Computed work function and surface energy of selected films with (110) faces

For 7 films with (110) faces, the work function and surface energy were computed with PBEsol, using the unnamed plane-wave code. The results are given in the table.

| crystal | crystal structure | film | work function (eV) | surface energy (J/m²) |
|---|---|---|---|---|
| Nb8Sn(110) | I4/mmm | 13.9 Å | 4.654 | 2.723 |
| BaB6(110) | Pm-3m | 15.0 Å | 4.639 | 2.834 |
| TiSi(110) | Pnma | 9.5 Å | 4.107 | 2.088 |
| PtSi(110) | Pnma | 9.1 Å | 4.851 | 1.676 |
| RuO2(110) | rutile | 15.8 Å | 5.350 | 1.327 |
| Fe(110) | bcc | 11.8 Å | 4.970 | 2.942 |
| MnFe3(110) | P4/mmm | 7.8 Å | 4.986 | 3.051 |

Looking at the work function column, the largest value is 5.350 eV for RuO2(110) and the smallest is 4.107 eV for TiSi(110). In this table there is no clear relation between the work function and the surface energy.